**Density, density of states near the Fermi level, mean nearest-neighbour distance and formation energy of crystals that contain lanthanum: calculated values**

The following table holds the density, density of states near the Fermi level, mean nearest-neighbour distance and formation energy of 11 crystals that contain lanthanum. The values come from calculations in the unnamed plane-wave code with PBEsol.

| crystal | structure | density (g/cm³) | DOS within 0.2 eV of the Fermi level (states/eV per atom) | mean nearest-neighbour distance (Å) | formation energy (eV/atom) |
|---|---|---|---|---|---|
| LaCu2 | P6/mmm | 7.449 | 0.606 | 2.68 | -0.1685 |
| LaScPb | I4/mmm | 7.414 | 1.550 | 3.17 | -0.5213 |
| La3Ge7 | Cmmm | 6.807 | 0.500 | 2.93 | -0.5938 |
| LaZnAuAs2 | P3m1 | 8.336 | 0.065 | 2.65 | -0.6872 |
| LaGaGe | I4_1md | 6.905 | 0.339 | 2.70 | -0.7905 |
| LaRhGe3 | I4mm | 7.876 | 0.330 | 2.57 | -0.8191 |
| LiLa2NiSb4 | P-4m2 | 7.186 | 0.392 | 2.89 | -0.8522 |
| LaPd2As2 | I4/mmm | 8.770 | 0.322 | 2.67 | -0.9417 |
| LaCrAsS | P4/nmm | 5.671 | 0.234 | 2.62 | -1.0099 |
| LaI | NiAs type | 7.052 | 0.565 | 3.27 | -1.3267 |
| KLaCrO3 | Imm2 | 5.331 | 0.389 | 2.10 | -2.1822 |

As a tendency, the crystals with the higher densities of states near the Fermi level also have the larger mean nearest-neighbour distances. Compared with LaZnAuAs2, KLaCrO3 has a higher density of states near the Fermi level (0.389 states/eV per atom against 0.065 states/eV per atom) but a mean nearest-neighbour distance that is smaller (2.10 Å against 2.65 Å). This pair runs against the tendency. LiLa2NiSb4 and KLaCrO3 have nearly the same density of states near the Fermi level (0.392 states/eV per atom and 0.389 states/eV per atom) but clearly different mean nearest-neighbour distances (2.89 Å and 2.10 Å).

Some of these crystals exist only on paper. Calculations like these do not show which of them can be made.